For 13 crystals that contain silicon, the formation energy and mean nearest-neighbour distance were calculated with PET-OMat-S, using UPET. The results are given in the table below. Unlike the other columns, the mean atomic mass comes from the formula alone, not from the calculations.

```
crystal	structure	formation energy (eV/atom)	mean atomic mass (u)	mean nearest-neighbour distance (Å)
HfTi5Si4	P4/m	-0.75	53	2.5345
Hf2Si	I4/mcm	-0.74	128	2.7318
Ni2PtIrSi4	Pm	-0.59	77	2.3403
TiMo2Si6	C222	-0.50	45	2.5294
ZrTi2NbSi4	Pmm2	-0.48	49	2.6241
Ta10Si3Ge3	Fmm2	-0.44	132	2.6418
Ni3PtSi4	R3	-0.36	60	2.3854
HfCo6SiGe5	P6mm	-0.33	71	2.4411
Nb8Ni2SiSn	P422	-0.16	84	2.5940
Si2Ge	C2/c	0.02	43	2.3775
Zr2SiC3	Cm	0.21	41	1.8754
Si3Sn2C5	P3m1	0.32	38	1.9619
SiSnC	C2/m	0.48	53	1.9133
```

The formation energy and the mean nearest-neighbour distance mostly move in opposite directions. A crystal with a higher formation energy usually has a smaller mean nearest-neighbour distance. One exception: Nb8Ni2SiSn has a higher formation energy than Ni2PtIrSi4 (-0.16 eV/atom against -0.59 eV/atom), while the mean nearest-neighbour distance of Nb8Ni2SiSn is larger (2.5940 Å against 2.3403 Å). The mean formation energy is 0.34 eV/atom for the 3 crystals that contain carbon, and -0.43 eV/atom for all the others.